## Volume per atom and density for a set of crystals of space group P1 that contain aluminium

The table below lists the volume per atom and density of 9 crystals of space group P1 that contain aluminium, as calculated with PBE in VASP 6.6.1. No calculation is needed for the mean atomic mass, which is determined by the formula of each crystal.

```
crystal         volume per atom (Å³)  mean atomic mass (u)  density (g/cm³)
Al2Cl                          24.85                  29.8             1.99
Al3BP2                         16.89                  25.6             2.52
Al8O11                          9.16                  20.6             3.74
Al2GaAs3                       23.60                  58.1             4.09
Zr3Al2Si2                      20.87                  54.8             4.36
TiAl3Ni2                       13.47                  41.0             5.06
Ta3NbAl16                      16.44                  53.4             5.39
Al2Ga2TlB5Sb10                 24.33                  83.5             5.70
Al4W5Mo7                       15.74                 106.2            11.20
```

The density ranges from 1.99 g/cm³ for Al2Cl to 11.20 g/cm³ for Al4W5Mo7. Crystals with a higher density are generally found to have a higher mean atomic mass as well, although the trend is not followed in every case. The trend does not hold for Al8O11 and Al2Cl: although Al8O11 has the higher density of the two (3.74 g/cm³ against 1.99 g/cm³), its mean atomic mass of 20.6 u is lower than the 29.8 u of Al2Cl. For Al2Cl, the volume per atom is 24.85 Å³, whereas for Al8O11 it is 9.16 Å³. This difference is large enough that Al2Cl is the less dense crystal, even though its atoms are heavier on average.

It is known that PBE tends to give slightly larger volumes than measured. The densities are correspondingly slightly too low.